## Calculated band gaps of crystals that contain tin

Calculations with PBEsol in CP2K provided the band gaps for the 10 crystals that contain tin in the following table. The crystal structures were relaxed with PBE before these calculations. Unlike the other columns, the mean atomic mass follows from the formula alone and was not calculated. For band gaps, PBEsol usually gives values smaller than those found in measurements.

| crystal | structure | mean atomic mass (u) | band gap (eV) |
|---|---|---|---|
| CaZrIn3Sn3 | P4mm | 104 | 0.000 |
| GeSnSe2 | R-3m | 87 | 0.000 |
| V3Sn | Pm-3n | 68 | 0.000 |
| Si3Ge4Sn | Amm2 | 62 | 0.000 |
| ZnCdSnO4 | Pmma | 51 | 0.276 |
| ZnSnO3 | C2/m | 46 | 0.500 |
| Ca2SnTeO6 | C2/m | 42 | 1.341 |
| MgSnO2 | P4/nmm | 44 | 1.440 |
| Ti2Sn3O10 | Cmmm | 41 | 1.483 |
| SiSnC2 | P6_3mc | 43 | 1.548 |

The 5 crystals that contain oxygen have a mean band gap of 1.008 eV, while the others average 0.310 eV. Where the band gap is larger, the mean atomic mass is in most cases lower. One case against the tendency: MgSnO2, with a larger band gap than Ca2SnTeO6 (1.440 eV against 1.341 eV), has a mean atomic mass of 44 u, which is higher than the 42 u of Ca2SnTeO6.